Here we look at 6 point defects in crystals that contain germanium. Their gap between filled and empty levels and maximum atomic spin moment were calculated with SCAN in GPAW 26.7.0 and are given in the table. Before these calculations, the structures were relaxed with a different method, PBEsol.

```
crystal	crystal structure	defect	gap between filled and empty levels (eV)	max. spin moment of an atom (μB)
Si5GeN8	Pm	20% Al	0.0	0.121
ZnCdGe2O6	R3	Ge vacancy (site 2 of 2), cell of 39 atoms	0.0	0.377
MnGeO3	R-3	Bi-doped, cell of 40 atoms	0.0	4.392
Si2GeN4	Pm	12.5% C	0.7	0.246
Si3Ge3N8	P-6	12.5% C	0.8	0.254
Zr2TiGeO8	Cm	12.5% N	0.9	0.286
```

We see no clear link between the maximum atomic spin moment and the gap between filled and empty levels among these crystals. The 3 crystals that contain oxygen have a mean maximum atomic spin moment of 1.685 μB, the others one of 0.207 μB. The largest maximum atomic spin moment belongs to Bi-doped MnGeO3 (4.392 μB). The smallest maximum atomic spin moment belongs to Si5GeN8 with 20% Al (0.121 μB).